Calculated values of the transverse speed of sound, estimated Vickers hardness, mean nearest-neighbour distance and formation energy are reported here for 13 crystals that contain indium. All calculations used PET-MAD-S 1.6+D3(BJ) as implemented in UPET.

| crystal | structure | transverse speed of sound (km/s) | estimated Vickers hardness (GPa) | mean nearest-neighbour distance (Å) | formation energy (eV/atom) |
|---|---|---|---|---|---|
| GaIn4N5 | R3m | 2.910 | 9 | 2.09 | -0.221 |
| Ga6In6Sb9AsP2 | P1 | 2.211 | 4 | 2.56 | -0.232 |
| In4SbP3 | Amm2 | 2.249 | 4 | 2.58 | -0.273 |
| In3SbAsP | Pm | 2.123 | 4 | 2.61 | -0.281 |
| Ga3In3Sb2As2P2 | Pmm2 | 2.387 | 5 | 2.51 | -0.292 |
| In6Sb2As3P | Pmm2 | 2.091 | 4 | 2.66 | -0.294 |
| Ga2In2SbAs2P | C2 | 2.453 | 5 | 2.47 | -0.337 |
| In5As3P2 | Imm2 | 2.216 | 4 | 2.57 | -0.363 |
| Al2In2SbP3 | Amm2 | 2.757 | 5 | 2.46 | -0.377 |
| Ga4InAs5 | I-4 | 2.624 | 6 | 2.46 | -0.419 |
| AlGaIn2As2P2 | Fmm2 | 2.742 | 5 | 2.44 | -0.441 |
| Ga3In2N5 | I-4m2 | 3.540 | 12 | 2.00 | -0.448 |
| AlGa3In2AsP5 | P1 | 3.059 | 6 | 2.39 | -0.472 |

In terms of transverse speed of sound, Ga3In2N5 (3.540 km/s) and In6Sb2As3P (2.091 km/s) mark the two ends of the range. A higher transverse speed of sound is, for the most part, accompanied by a smaller mean nearest-neighbour distance. The tendency does not hold for In4SbP3 compared with Ga6In6Sb9AsP2. Although the transverse speed of sound of In4SbP3 is higher, 2.249 km/s as opposed to 2.211 km/s, its mean nearest-neighbour distance of 2.58 Å is larger than the 2.56 Å of Ga6In6Sb9AsP2. The calculations say nothing about whether each of these crystals can be produced. A number of them exist on paper only.